Table contents: volumes per atom of 10 crystals that contain scandium, from rigid-ion Morse calculations performed with LAMMPS. The mean atomic mass is not a calculated quantity. It follows directly from the chemical formula.

\begin{tabular}{lrrr}
\hline
crystal & structure & volume per atom (Å³) & mean atomic mass (u) \\
\hline
Sc2Si2O7 & Fd-3m & 9.690 & 23.46 \\
Sc4Ti3O12 & R-3 & 10.954 & 27.13 \\
Sc2O3 & Pna2\_1 & 12.553 & 27.58 \\
Sc2ZnSiO6 & P2\_1/c & 9.901 & 27.94 \\
Sc3Zn2AlO8 & R-3m & 11.272 & 30.04 \\
Sc2ZnO4 & spinel & 11.845 & 31.33 \\
Sc2Ge2O7 & C2/m & 12.587 & 31.56 \\
CaSc2ZrO6 & P2\_1/c & 12.773 & 31.72 \\
CuScO2 & R-3m & 12.723 & 35.12 \\
BaSc2SnO6 & P4/mmm & 13.362 & 44.19 \\
\hline
\end{tabular}

Crystals with a larger volume per atom tend to have a higher mean atomic mass. Compared with Sc3Zn2AlO8, Sc2O3 has a larger volume per atom (12.553 Å³ against 11.272 Å³), while its mean atomic mass is lower (27.58 u against 30.04 u). BaSc2SnO6 has the largest volume per atom in the table (13.362 Å³), and Sc2Si2O7 has the smallest volume per atom (9.690 Å³).